For 15 crystals that contain gallium we have calculated the density of states near the Fermi level and maximum zone-centre phonon frequency without LO shift with LDA, and the runs were done in SIESTA 5.4.2. The results are tabulated below. No calculation was needed for the mean atomic mass, which is fixed by the formula.

| crystal | mean atomic mass (u) | DOS within 0.2 eV of the Fermi level (states/eV per atom) | max. phonon at Γ, no LO shift (cm⁻¹) |
|---|---|---|---|
| Ga2PN (P3m1) | 46.11 | 0.084 | 574 |
| GaIn2As2N (Imm2) | 77.20 | 0.104 | 504 |
| KGaSO (Pmm2) | 39.22 | 0.104 | 472 |
| LiGa (Fd-3m) | 38.33 | 0.172 | 394 |
| Ga2SeO2 (I4/mmm) | 50.08 | 0.187 | 652 |
| GaSe (P6_3/mmc) | 74.35 | 0.305 | 316 |
| LiGa3 (Cu3Au type) | 54.03 | 0.324 | 328 |
| GaAlSb2 (C2/m) | 85.06 | 0.330 | 258 |
| GaAu3 (Cu3Au type) | 165.16 | 0.355 | 162 |
| ZnGa (P4/mmm) | 67.55 | 0.365 | 160 |
| GaBSb2 (C2/m) | 81.01 | 0.398 | 273 |
| AlGaNi2 (Heusler) | 53.52 | 0.402 | 322 |
| Ga2TeS (R-3m) | 74.78 | 0.404 | 170 |
| ScGa3C3 (P-6m2) | 41.45 | 0.536 | 626 |
| GaRu (CsCl type) | 85.40 | 0.885 | 227 |

For maximum zone-centre phonon frequency without LO shift, the extremes are Ga2SeO2 at 652 cm⁻¹ and ZnGa at 160 cm⁻¹, the former being the highest and the latter the lowest in the set. Maximum zone-centre phonon frequency without LO shift and mean atomic mass broadly run against each other here: a higher maximum zone-centre phonon frequency without LO shift usually comes with a lower mean atomic mass.

Compare GaIn2As2N and AlGaNi2. Although GaIn2As2N has the higher maximum zone-centre phonon frequency without LO shift (504 cm⁻¹, with 322 cm⁻¹ for AlGaNi2), its mean atomic mass is higher, at 77.20 u against 53.52 u. Although the maximum zone-centre phonon frequency without LO shift of GaAu3 (162 cm⁻¹) is close to that of ZnGa (160 cm⁻¹), the mean atomic mass is quite different, 165.16 u for GaAu3 and 67.55 u for ZnGa.